**A table of density, mean nearest-neighbour distance and formation energy for crystals of space group Pbcn**

Using MACE-MPA-0 in MACE, we obtained the density, mean nearest-neighbour distance and formation energy of 12 crystals of space group Pbcn. The table shows them. The mean atomic mass comes from the chemical formula, not from the calculations.

```
crystal  density (g/cm³)  mean nearest-neighbour distance (Å)  mean atomic mass (u)  formation energy (eV/atom)
Y2O3               5.189                                 2.25                  45.2                       -3.64
Sc2O3              3.981                                 2.08                  27.6                       -3.64
ScTaO4             6.794                                 1.98                  48.3                       -3.29
LaSbO4             5.839                                 2.06                  54.1                       -2.58
Ga2O3              6.408                                 1.96                  37.5                       -1.94
SnO2               6.790                                 2.06                  50.2                       -1.81
GeO2               6.060                                 1.90                  34.9                       -1.75
PbO2               9.195                                 2.18                  79.7                       -0.99
SnS2               4.421                                 2.54                  60.9                       -0.19
Ir2Se3            10.778                                 2.50                 124.3                       -0.17
Mo2C               9.106                                 2.10                  68.0                       -0.16
W2C               16.538                                 2.12                 126.6                       -0.07
```

The density largely follows the mean atomic mass. Crystals with a higher mean atomic mass mostly show a higher density. Compare SnS2 with Ga2O3. The mean atomic mass of SnS2 is higher, at 60.9 u against 37.5 u. But its density is lower, at 4.421 g/cm³ against 6.408 g/cm³. Although the atoms of SnS2 are heavier on average, SnS2 has the lower density. Its atoms occupy more space, 22.889 Å³ against 9.714 Å³ for Ga2O3. This fully explains the difference. With similar mean atomic masses of 124.3 u and 126.6 u, Ir2Se3 and W2C still differ in density, at 10.778 g/cm³ and 16.538 g/cm³.